**Calculated net spin moment per atom and density of states near the Fermi level of films with (010) faces**

Calculated values of net spin moment per atom and density of states near the Fermi level are given for 12 films with (010) faces. All calculations were carried out in Quantum ESPRESSO at the PBE level.

```
crystal          crystal structure                     film  net moment per atom (μB)  DOS within 0.2 eV of the Fermi level (states/eV per atom)
VBiN2F2(010)                  Cmmm                    7.5 Å                      0.02                                                        0.5
NaLaNi2O4(010)                Amm2                    3.6 Å                      0.04                                                        0.3
La2Ni2SiC3(010)                  –   9 Å, Si at the surface                      0.06                                                        0.6
TaVO4(010)                    Cmmm                   10.1 Å                      0.33                                                        0.5
Ti2CrN3(010)                  Immm                    4.2 Å                      0.43                                                        0.4
ZrTiCrN3(010)                 Imm2                    4.4 Å                      0.46                                                        0.4
FeCoB2(010)                 Pmc2_1                    3.9 Å                      0.81                                                        1.0
CrNiTe2(010)                  Imm2                   17.1 Å                      0.82                                                        0.7
FeCoB(010)                    Ima2                    7.6 Å                      1.11                                                        0.8
Co3NiCu(010)                  Imm2                    3.5 Å                      1.25                                                        1.4
Co4Pd(010)                    Immm                    5.3 Å                      1.56                                                        1.4
FeCo(010)                        –  10 Å, Fe at the surface                      2.26                                                        0.9
```

Crystals with a higher density of states near the Fermi level tend to have a larger net spin moment per atom as well. An exception to this tendency is La2Ni2SiC3(010): its density of states near the Fermi level is higher than that of ZrTiCrN3(010) (0.6 states/eV per atom against 0.4 states/eV per atom), yet its net spin moment per atom is smaller (0.06 μB against 0.46 μB).